**Crystals that contain copper and their calculated bulk modulus and minimum optical phonon frequency**

The bulk modulus and minimum optical phonon frequency of the 6 crystals that contain copper in the following table are calculated values, obtained with PBE+D3(BJ) as implemented in CP2K 2026.2. Unlike the other columns, the mean atomic mass is derived from the formula rather than calculated.

| crystal | structure | mean atomic mass (u) | bulk modulus (GPa) | min. optical phonon at Γ (cm⁻¹) |
|---|---|---|---|---|
| GaCuI4 | P2/m | 106.81 | 22.17 | -126.5 |
| GaCuBr4 | P2/m | 75.48 | 23.73 | -131.9 |
| GaCuCl4 | P2/m | 45.84 | 24.25 | -27.8 |
| LaZnCu | Imm2 | 89.28 | 66.18 | 64.4 |
| GaCu2BSe4 | I-4 | 65.44 | 79.00 | 33.2 |
| Cu2O | Pn-3m | 47.70 | 121.84 | 64.0 |

The bulk modulus is highest for Cu2O, at 121.84 GPa, and lowest for GaCuI4, at 22.17 GPa. There is a general tendency for the bulk modulus to be higher in crystals whose minimum optical phonon frequency is higher. GaCuI4 and GaCuBr4 go against this: GaCuI4 has the higher minimum optical phonon frequency of the two (-126.5 cm⁻¹ against -131.9 cm⁻¹), yet its bulk modulus is lower (22.17 GPa against 23.73 GPa). Although the minimum optical phonon frequency of LaZnCu (64.4 cm⁻¹) is almost equal to that of Cu2O (64.0 cm⁻¹), their bulk moduli differ markedly, at 66.18 GPa and 121.84 GPa. The bulk modulus decreases step by step along the series GaCuCl4 24.25 GPa, GaCuBr4 23.73 GPa, GaCuI4 22.17 GPa. Negative values in the frequency column denote imaginary phonon modes. A structure with such a mode is not stable in the arrangement tabulated.